# Change in volume per atom and distance to the site's neighbours of point defects in crystals that contain tungsten

Each row holds one of 8 point defects in crystals that contain tungsten, with its change in volume per atom and distance to the site's neighbours as calculated by PBEsol in the unnamed plane-wave code.

```
crystal,crystal structure,defect,change in volume (%),mean distance to neighbours (Å)
ReWO6,Pmma,"Cl-doped, cell of 32 atoms",1.59,2.4160
ZnWO4,P2/c,"Ag-doped, cell of 24 atoms",3.36,2.2095
NbCrWN3,P3m1,25% Sb,10.65,2.8657
NbAl6W,P4/mmm,2.08% Zn,-0.19,2.7760
TiW2MoO8,Cm,12.5% N,5.88,1.9630
WMoC,P2_12_12,12.5% P,3.58,2.2965
HfW2,cubic Laves,"Zr-doped, cell of 24 atoms",0.19,3.1670
Cr2WP3,P-6m2,"Fe-doped, cell of 24 atoms",-0.02,2.2910
```

At 10.65 %, the change in volume per atom of NbCrWN3 with 25% Sb is the largest in the table. NbAl6W with 2.08% Zn sits at the other end with -0.19 %. The distance to the site's neighbours and the change in volume per atom show no clear relation in this table.